The table below lists the volume per atom, elastic constant C12 and Young's modulus of 18 crystals of two elements, as calculated with r2SCAN+rVV10 in VASP 6.6.1.

```
crystal	structure	volume per atom (Å³)	C12 (GPa)	Young's modulus (GPa)
HfIr3	Cu3Au type	15.234	234.22	440.4
TiNi3	Cu3Au type	11.333	164.39	281.8
GaN	zinc blende	11.365	154.31	251.9
MnRh	CsCl type	13.726	146.97	238.7
ZrNi3	Cu3Au type	12.745	146.92	182.2
ZrC	zinc blende	16.403	139.26	111.0
CdO	rock salt	13.043	113.15	148.6
NbO	Pm-3m	12.433	108.04	402.2
ZrC	rock salt	13.024	107.78	419.8
GaP	P-6m2	23.180	90.83	66.9
MgAg	CsCl type	17.750	63.98	88.0
Si7Pb	I-42m	21.968	56.79	137.3
PtTe2	CdI2 type	25.050	53.02	85.3
ScGa3	Cu3Au type	16.709	51.45	116.6
CdSe	zinc blende	28.576	49.10	39.2
ScIn3	Cu3Au type	22.435	46.74	72.7
ScTe	NiAs type	25.460	37.28	98.5
SnS2	Fd-3m	23.101	33.97	77.8
```

Of the crystals listed, HfIr3 has the highest elastic constant C12, 234.22 GPa, and SnS2 has the lowest elastic constant C12, 33.97 GPa. An inverse relation between elastic constant C12 and volume per atom is observed: a higher elastic constant C12 mostly goes with a smaller volume per atom.

Compare HfIr3 and NbO: the elastic constant C12 is higher for HfIr3 (234.22 GPa against 108.04 GPa), whereas the volume per atom of HfIr3 is larger (15.234 Å³ against 12.433 Å³). This does not follow the tendency. Separating the 3 crystals that contain scandium from the others gives mean elastic constants C12 of 45.16 GPa and 110.85 GPa, respectively.